Crystals of space group Pm that contain tin, calculated density, volume per atom and formation energy

We calculated the density, volume per atom and formation energy of 9 crystals of space group Pm that contain tin with r2SCAN, using the unnamed plane-wave code. The results are collected in the table. The column for mean atomic mass came from the formula alone, not from the calculations.

```
crystal	mean atomic mass (u)	density (g/cm³)	volume per atom (Å³)	formation energy (eV/atom)
Cs4Sn4BrCl11	73.8	3.72	32.9	-1.6320
ZrSiGe4Sn2	80.9	4.94	27.2	0.1741
WMoSn2O10	48.4	5.06	15.9	-1.7598
Si2Ge3SnPbC	76.5	5.72	22.2	0.3677
Si4Ge3Sn2Pb2C5	65.1	6.12	17.7	0.5574
WSnO5	54.6	6.72	13.5	-1.9426
Cd3Ni2Ag2Sn3	102.6	8.61	19.8	0.0108
Ni3Cu3Sn2	75.5	9.53	13.2	-0.0635
NiAg2Sn	98.3	9.68	16.9	0.1018
```

The density was highest for NiAg2Sn (9.68 g/cm³) and lowest for Cs4Sn4BrCl11 (3.72 g/cm³). As a tendency, a higher density went with a smaller volume per atom in this table. Cd3Ni2Ag2Sn3 and WMoSn2O10 went against the tendency. The density was higher for Cd3Ni2Ag2Sn3 (8.61 g/cm³) than for WMoSn2O10 (5.06 g/cm³), while the volume per atom of Cd3Ni2Ag2Sn3 (19.8 Å³) was larger than that of WMoSn2O10 (15.9 Å³). Cd3Ni2Ag2Sn3 came out denser than WMoSn2O10 despite taking more volume per atom. The reason was its higher mean atomic mass, 102.6 u compared with 48.4 u. Taking only the 3 crystals that contain nickel gave a mean density of 9.27 g/cm³. The other crystals averaged 5.38 g/cm³.